Using FLEUR with PBEsol, the density of states near the Fermi level and net spin moment per atom were calculated for 7 films with (11-20) faces, and the results are gathered in the table.

| crystal | crystal structure | film | DOS within 0.2 eV of the Fermi level (states/eV per atom) | net moment per atom (μB) |
|---|---|---|---|---|
| NiPt(11-20) | R-3m | 9.4 Å | 1.6 | 0.55 |
| Al2Co(11-20) | CdI2 type | 6.9 Å | 0.8 | 0.26 |
| Ni3Cu2Ru(11-20) | – | 7 Å, Ru at the surface | 1.3 | 0.63 |
| MnBi(11-20) | NiAs type | 8.4 Å | 0.6 | 1.76 |
| Ni3Cu2Ag(11-20) | – | 7 Å, Ag at the surface | 1.1 | 0.19 |
| NiCu(11-20) | – | 7 Å, Cu at the surface | 1.1 | 0.20 |
| Ni3Cu2Pt(11-20) | – | 7 Å, Pt at the surface | 1.3 | 0.33 |

The largest net spin moment per atom in the table belongs to MnBi(11-20) (1.76 μB), and the smallest to Ni3Cu2Ag(11-20) (0.19 μB). Within this table, the density of states near the Fermi level and the net spin moment per atom show no clear relation to each other. On average, the net spin moment per atom comes to 0.34 μB for the 4 crystals that contain copper and to 0.86 μB for the others.